Below are calculated distance to the site's neighbours and change in volume per atom for 15 tin-doped crystals. The values come from MACE-MPA-0+D3(BJ) calculations run in MACE.

```
crystal       crystal structure                      defect  mean distance to neighbours (Å)  change in volume (%)
Sb2AsS2                    C2/m  Sn-doped, cell of 30 atoms                            2.827                 1.383
AlGaInAs3                  P3m1  Sn-doped, cell of 24 atoms                            2.649                 1.805
Ga3In2As4P                  R3m  Sn-doped, cell of 30 atoms                            2.643                 1.581
Al3Ga3Sb4As2                 Cm  Sn-doped, cell of 24 atoms                            2.626                 0.223
GaAs                zinc blende  Sn-doped, cell of 32 atoms                            2.616                 1.074
LiGa2CuSe4                  I-4  Sn-doped, cell of 32 atoms                            2.608                 1.293
Ga4In2AsP5                   Cm  Sn-doped, cell of 24 atoms                            2.535                -0.608
AlGa5AsP5                    Pm  Sn-doped, cell of 24 atoms                            2.525                 1.680
Al4Ga2P3N3                 P3m1  Sn-doped, cell of 48 atoms                            2.435                 1.217
AlBPN                      P3m1  Sn-doped, cell of 36 atoms                            2.123                 2.018
Li2NbCo3O8               P6_3mc  Sn-doped, cell of 28 atoms                            2.084                 6.418
Al2GaInN4                   I-4  Sn-doped, cell of 32 atoms                            2.075                 2.820
AlGaO3                      R32  Sn-doped, cell of 40 atoms                            2.072                 2.137
TaAlO4                   I4_1md  Sn-doped, cell of 36 atoms                            2.062                 2.528
SbPO4                    P2_1/m  Sn-doped, cell of 24 atoms                            1.950                 3.600
```

The largest change in volume per atom belongs to Sn-doped Li2NbCo3O8 and the smallest change in volume per atom to Sn-doped Ga4In2AsP5. Distance to the site's neighbours and change in volume per atom mostly move in opposite directions in this set. Sn-doped Sb2AsS2 has a larger distance to the site's neighbours than Sn-doped Ga4In2AsP5, 2.827 Å against 2.535 Å, but a larger change in volume per atom, 1.383 % against -0.608 %. This runs against the trend. A further exception: Sn-doped AlGaInAs3 has the larger distance to the site's neighbours (2.649 Å against 2.435 Å for Sn-doped Al4Ga2P3N3), yet its change in volume per atom is larger (1.805 % against 1.217 %). Of the entries, 4 contain oxygen. Their mean change in volume per atom is 3.671 %, compared with 1.317 % for the remainder. Sn-doped Li2NbCo3O8 and Sn-doped Al2GaInN4 are close in distance to the site's neighbours, at 2.084 Å and 2.075 Å, yet their change in volume per atom differs markedly, 6.418 % for Sn-doped Li2NbCo3O8 and 2.820 % for Sn-doped Al2GaInN4.